### Crystals that contain tellurium, computed minimum direct gaps

For 15 crystals that contain tellurium, minimum direct gaps were computed. The method was HSEsol, and the program was VASP 6.6.1. The table shows the results. These calculations start from structures relaxed with another method, PBE+D3(BJ). No calculation is needed for the mean atomic mass. The formula gives it.

```json
[
  {"crystal": "Al4Te2SeS (P3m1)", "minimum direct gap (eV)": 2.02, "mean atomic mass (u)": 59},
  {"crystal": "Ga4TeSe2S (P3m1)", "minimum direct gap (eV)": 1.29, "mean atomic mass (u)": 75},
  {"crystal": "Ga2TeSe (R3m)", "minimum direct gap (eV)": 0.86, "mean atomic mass (u)": 87},
  {"crystal": "CuTe2Cl (P2_1/c)", "minimum direct gap (eV)": 1.32, "mean atomic mass (u)": 89},
  {"crystal": "Mo4TeSe7 (Pm)", "minimum direct gap (eV)": 1.46, "mean atomic mass (u)": 89},
  {"crystal": "In4Te2SeS (P3m1)", "minimum direct gap (eV)": 0.72, "mean atomic mass (u)": 103},
  {"crystal": "WTeS (R3m)", "minimum direct gap (eV)": 2.25, "mean atomic mass (u)": 114},
  {"crystal": "Sb2Te2Se (R-3m)", "minimum direct gap (eV)": 0.37, "mean atomic mass (u)": 116},
  {"crystal": "W2TeSe3 (P2_1/m)", "minimum direct gap (eV)": 1.49, "mean atomic mass (u)": 122},
  {"crystal": "W2TeSe3 (Pmn2_1)", "minimum direct gap (eV)": 1.34, "mean atomic mass (u)": 122},
  {"crystal": "Sb2Te3 (Pnma)", "minimum direct gap (eV)": 0.74, "mean atomic mass (u)": 125},
  {"crystal": "WTeSe (P6_3mc)", "minimum direct gap (eV)": 1.92, "mean atomic mass (u)": 130},
  {"crystal": "BiSbTe3 (P2/m)", "minimum direct gap (eV)": 0.42, "mean atomic mass (u)": 143},
  {"crystal": "Bi2Te2Se (R-3m)", "minimum direct gap (eV)": 0.32, "mean atomic mass (u)": 150},
  {"crystal": "BiTeI (P3m1)", "minimum direct gap (eV)": 1.54, "mean atomic mass (u)": 154}
]
```

In this table, the mean atomic mass does not follow the minimum direct gap in any clear way. The minimum direct gap is largest for WTeS (2.25 eV) and smallest for Bi2Te2Se (0.32 eV). Of the crystals in the table, 3 contain antimony. Mean minimum direct gap of this group: 0.51 eV. Mean minimum direct gap of the others: 1.38 eV.